### Crystals of space group R-3m and their calculated density, elastic constant C12, transverse speed of sound and Young's modulus

The following data cover 19 crystals of space group R-3m. For each crystal they give the density, elastic constant C12, transverse speed of sound and Young's modulus, calculated with PET-OMat-S in UPET.

```
crystal      density (g/cm³)  C12 (GPa)  transverse speed of sound (km/s)  Young's modulus (GPa)
ScAlN2                 4.154        126                             5.820                    347
Zr3HfN4                8.779        145                             3.863                    332
Y2Sc5N7                4.780         94                             5.351                    328
Co2Ni2Ru               9.617        135                             3.316                    268
V3Mo2N5                7.379        194                             3.643                    264
TiNb6N7                7.697        169                             3.255                    223
FeNi2Pt               12.203        146                             2.578                    214
AlNi                   5.665         94                             3.052                    140
Al2Co2Ag               6.694        106                             2.679                    128
LiTiS2                 3.074         23                             3.606                     99
LiScS2                 2.675         33                             3.593                     85
Ge2TeSe                5.871         24                             2.329                     79
NiSnTe2                7.385         35                             1.756                     61
Cs2ZrZn3F12            4.023         32                             2.160                     48
InAgSe2                6.861         44                             1.565                     46
SrGaAg2                6.148         44                             1.643                     44
Cs2ZrFe3F12            3.761         25                             2.056                     41
TlPb                  10.830         35                             1.139                     37
K4CdAs2                2.510          7                             1.680                     18
```

- Across the table, the Young's modulus is highest for ScAlN2 and lowest for K4CdAs2. The two values are 347 GPa and 18 GPa.
- Crystals with a higher Young's modulus tend to have a higher transverse speed of sound.
- FeNi2Pt runs against this tendency when compared with LiScS2. Its Young's modulus is higher, with 214 GPa as opposed to 85 GPa. Its transverse speed of sound, however, is lower, with 2.578 km/s as opposed to 3.593 km/s.
- The 5 crystals that contain nitrogen have a mean Young's modulus of 299 GPa. The remaining crystals average 93 GPa.